## Table: distance to the site's neighbours and change in volume per atom for point defects in crystals that contain aluminium

The table below lists the distance to the site's neighbours and change in volume per atom of 14 point defects in crystals that contain aluminium, all calculated with HSE06 in the unnamed plane-wave code.

```
crystal      crystal structure                      defect  mean distance to neighbours (Å)  change in volume (%)
Ba3Al3Ga2             P6_3/mmc  In-doped, cell of 32 atoms                             2.86                   1.2
AlCu                      C2/m                      20% Hg                             2.79                   5.1
Al5Mo                   P6_322   V-doped, cell of 36 atoms                             2.76                  −0.2
Al2Ru                     Fddd  In-doped, cell of 48 atoms                             2.71                   1.1
AlPt3                   P4/mbm                      25% Zn                             2.69                   0.2
AlCuSe2                  I-42d                      10% Ag                             2.62                   1.2
AlP                  NiAs type                    6.25% Si                             2.58                   0.9
Al2Cu                   I4/mcm                       25% V                             2.56                   2.9
Al4Ga3As4N3               Imm2                      25% Si                             2.46                  −0.3
AlAs               zinc blende  Re-doped, cell of 54 atoms                             2.42                   0.0
AlGaCu2S4                I-42m                      25% Zn                             2.35                   3.9
Al4Ga2As3P3               P3m1  Be-doped, cell of 48 atoms                             2.25                  −1.1
Nb2AlMo2C3            P6_3/mmc                     6.25% W                             2.07                   0.0
AlWO4                     C2/m   B-doped, cell of 36 atoms                             2.04                   2.4
```

There is no clear pattern linking the change in volume per atom to the distance to the site's neighbours in this table. Averaged over the 4 crystals that contain copper, the change in volume per atom is 3.3 %. For the rest it is 0.4 %.